The table lists the density, density of states near the Fermi level and mean nearest-neighbour distance of 16 crystals that contain cobalt, calculated with LDA in VASP. Unlike the other columns, the mean atomic mass is obtained directly from the formula and not from the calculations.

```
crystal      structure  density (g/cm³)  mean atomic mass (u)  DOS within 0.2 eV of the Fermi level (states/eV per atom)  mean nearest-neighbour distance (Å)
Co2NiW3          P-3m1             15.9                 121.3                                                       0.88                                 2.45
Ta2Co5Ir          Amm2             14.8                 106.1                                                       0.87                                 2.47
CoAuPb4           I422             13.5                 180.8                                                       0.77                                 2.90
TaCo4Ni2Mo        Amm2             11.8                  78.8                                                       0.87                                 2.44
Co5Ru3            Pmm2             11.2                  74.7                                                       1.49                                 2.42
CoAg5Sn2          Pmm2             10.5                 104.5                                                       0.55                                 2.73
CoCu           WC type              9.7                  61.2                                                       1.18                                 2.42
Fe2Co             Cmmm              8.9                  56.9                                                       0.83                                 2.39
ZrCoGe2         P4/nmm              8.0                  73.9                                                       0.55                                 2.52
CoNiB2          P4/mmm              7.8                  34.8                                                       0.49                                 2.12
Zr3Co3Si2Ge        P-6              7.5                  64.4                                                       0.74                                 2.49
CoP               Pnma              6.9                  45.0                                                       0.50                                 2.17
CoNiSi2           P4mm              6.6                  43.4                                                       0.46                                 2.32
CoNiRuSi6         P3m1              5.4                  43.0                                                       0.34                                 2.30
TiCoSi4           Amm2              4.8                  36.5                                                       0.54                                 2.41
CoNiC2O6           R-3              4.7                  23.8                                                       0.64                                 1.43
```

A higher density tends to accompany a higher density of states near the Fermi level, though not in every case. Contrary to this tendency, the density of states near the Fermi level of CoNiB2 (0.49 states/eV per atom) is lower than that of CoNiC2O6 (0.64 states/eV per atom), even though the density of CoNiB2 (7.8 g/cm³) is higher than that of CoNiC2O6 (4.7 g/cm³). Co5Ru3 has the highest density of states near the Fermi level in the table, 1.49 states/eV per atom. The lowest value, 0.34 states/eV per atom, belongs to CoNiRuSi6. The 4 crystals that contain silicon have a mean density of states near the Fermi level of 0.52 states/eV per atom, the others a mean of 0.80 states/eV per atom.